Calculated density and lattice parameter a of crystals with the fluorite structure

For 13 crystals with the fluorite structure, the density and lattice parameter a given below were calculated with MACE-MPA-0 using MACE.

| crystal | density (g/cm³) | a (Å) |
|---|---|---|
| HfH2 | 11.4 | 4.7194 |
| GeO2 | 6.2 | 4.8193 |
| NiRu2 | 9.8 | 5.6156 |
| SmH2 | 6.5 | 5.3823 |
| NbH2 | 6.7 | 4.5528 |
| HfSi2 | 6.4 | 6.2407 |
| CO2 | 3.3 | 4.4575 |
| NiAs2 | 6.7 | 5.9009 |
| ZrO2 | 6.0 | 5.1581 |
| SrH2 | 3.0 | 5.8656 |
| BaF2 | 4.7 | 6.3018 |
| TiO2 | 4.7 | 4.8311 |
| CeO2 | 7.0 | 5.4615 |

Knowing the lattice parameter a of one of these crystals gives little indication of its density. HfH2 shows the highest density in the table (11.4 g/cm³), while SrH2 shows the lowest density (3.0 g/cm³). The lattice parameter a hardly distinguishes NiAs2 from SrH2, at 5.9009 Å and 5.8656 Å, whereas the density differs clearly: 6.7 g/cm³ against 3.0 g/cm³.